Calculations with PBEsol, carried out in GPAW, provide the work function, mean nearest-neighbour distance and surface energy of the 6 films with (0001) faces that contain germanium listed in the table below.

\begin{tabular}{lrrrrr}
\hline
crystal & crystal structure & film & work function (eV) & mean nearest-neighbour distance (Å) & surface energy (J/m²) \\
\hline
Fe3Ge(0001) & P6\_3/mmc & 4.2 Å & 4.831 & 2.449 & 1.877 \\
VGe2(0001) & P6\_222 & 6.6 Å & 4.350 & 2.566 & 1.785 \\
TaSiGe(0001) & P3\_212 & 8.9 Å & 4.325 & 2.594 & 2.292 \\
TaGe2(0001) & P6\_222 & 6.7 Å & 4.394 & 2.653 & 2.074 \\
NbGe2(0001) & P6\_222 & 6.8 Å & 4.235 & 2.668 & 2.040 \\
Ge(0001) & hcp & 5.0 Å & 4.102 & 2.794 & 0.357 \\
\hline
\end{tabular}

The largest work function in the table belongs to Fe3Ge(0001), at 4.831 eV, while the smallest is that of Ge(0001), at 4.102 eV. On the whole, the mean nearest-neighbour distance is smaller where the work function is larger. The tendency does not hold for TaGe2(0001) and VGe2(0001). The work function is 4.394 eV for TaGe2(0001) and 4.350 eV for VGe2(0001), but the mean nearest-neighbour distance of TaGe2(0001), 2.653 Å, is larger than the 2.566 Å of VGe2(0001).